## Calculated density, mean nearest-neighbour distance and band gap of crystals of space group I-4m2 that contain arsenic

The following table holds the density, mean nearest-neighbour distance and band gap of 9 crystals of space group I-4m2 that contain arsenic. The values come from calculations in SIESTA with AM05. The column of mean atomic mass is derived from the formula alone.

```
crystal    density (g/cm³)  mean atomic mass (u)  mean nearest-neighbour distance (Å)  band gap (eV)
CaCoNiAs2             6.35                    62                                2.486            0.0
B3Sb2As               5.83                    58                                2.193            0.8
Mg4AsNCl2             2.95                    32                                2.376            1.1
Ga5Sb4As              5.39                    91                                2.620            0.0
Ga5AsP4               4.32                    55                                2.384            1.5
Al3Sb2As              4.04                    67                                2.591            1.0
GaIn4As4P             5.26                    86                                2.584            0.0
Ga5AsN4               5.92                    48                                2.029            0.0
AlGa2As3              4.65                    65                                2.471            0.9
```

The band gap and the density tend to move in opposite directions: where the band gap is larger, the density is mostly lower. B3Sb2As and GaIn4As4P depart from this tendency. The band gap of B3Sb2As is larger (0.8 eV against 0.0 eV), but its density is higher (5.83 g/cm³ against 5.26 g/cm³).